## Calculated transverse speed of sound, Young's modulus, longitudinal speed of sound and mean nearest-neighbour distance of crystals of space group Fddd

The transverse speed of sound, Young's modulus, longitudinal speed of sound and mean nearest-neighbour distance in this table were calculated for 6 crystals of space group Fddd with PBE. The calculations were run in the unnamed plane-wave code.

```
crystal	transverse speed of sound (km/s)	Young's modulus (GPa)	longitudinal speed of sound (km/s)	mean nearest-neighbour distance (Å)
ZrSi2	4.48	236.2	7.317	2.662
LiAuTe	0.81	12.5	2.062	2.696
K2Li2GeSe4	1.74	25.6	3.353	2.643
Al2Ru	4.11	257.5	7.077	2.586
K2Au2GeSe4	1.12	17.5	2.118	2.659
RuB2	4.91	455.3	8.458	2.026
```

Of all entries, RuB2 has the smallest mean nearest-neighbour distance at 2.026 Å, and LiAuTe the largest at 2.696 Å. Where the Young's modulus is higher, the mean nearest-neighbour distance is mostly smaller. For ZrSi2 (Young's modulus 236.2 GPa, mean nearest-neighbour distance 2.662 Å) and K2Li2GeSe4 (Young's modulus 25.6 GPa, mean nearest-neighbour distance 2.643 Å), the tendency fails: the higher Young's modulus belongs to ZrSi2, yet its mean nearest-neighbour distance is larger.